**Maximum shift of a host atom and defect formation energy calculated for point defects in crystals that contain cadmium**

For 9 point defects in crystals that contain cadmium we calculated the maximum shift of a host atom and defect formation energy with PET-OMAD-S, using UPET. The results are collected in the table below.

<table>
<tr><th>crystal</th><th>crystal structure</th><th>defect</th><th>max. shift of a host atom (Å)</th><th>defect formation energy (eV)</th></tr>
<tr><td>CdAg</td><td>CsCl type</td><td>Cd-on-Ag antisite, cell of 32 atoms</td><td>0.0</td><td>0.264</td></tr>
<tr><td>Cd4Te2SeS</td><td>R3m</td><td>S-on-Se antisite, cell of 32 atoms</td><td>0.1</td><td>-0.036</td></tr>
<tr><td>CdPd5As</td><td>P4/mmm</td><td>Cd interstitial, cell of 29 atoms</td><td>0.1</td><td>0.851</td></tr>
<tr><td>ZnCd2Te3</td><td>I-4m2</td><td>Zn-on-Cd antisite, cell of 30 atoms</td><td>0.1</td><td>-0.017</td></tr>
<tr><td>Cd3SeS2</td><td>P3m1</td><td>Cd interstitial, cell of 37 atoms</td><td>0.2</td><td>1.898</td></tr>
<tr><td>HgCdTe2</td><td>P-4m2</td><td>Hg interstitial, cell of 33 atoms</td><td>0.2</td><td>1.200</td></tr>
<tr><td>MgZnCdO3</td><td>Cm</td><td>Zn interstitial, cell of 37 atoms</td><td>0.4</td><td>2.601</td></tr>
<tr><td>CdCu2SiSe4</td><td>I-4</td><td>Se interstitial, cell of 33 atoms</td><td>0.9</td><td>1.816</td></tr>
<tr><td>CdSnTe2</td><td>R-3m</td><td>Sn interstitial, cell of 29 atoms</td><td>2.7</td><td>1.451</td></tr>
</table>

- Values of the defect formation energy range from -0.036 eV for the S-on-Se antisite in Cd4Te2SeS to 2.601 eV for the Zn interstitial in MgZnCdO3.
- Crystals with a higher defect formation energy generally have a larger maximum shift of a host atom as well.
- The Cd-on-Ag antisite in CdAg and the S-on-Se antisite in Cd4Te2SeS depart from this pattern: with 0.264 eV against -0.036 eV, the Cd-on-Ag antisite in CdAg has the higher defect formation energy, yet its maximum shift of a host atom of 0.0 Å is smaller than the 0.1 Å found for the S-on-Se antisite in Cd4Te2SeS.

The defects are neutral, and their energies are for atoms exchanged with the pure elements.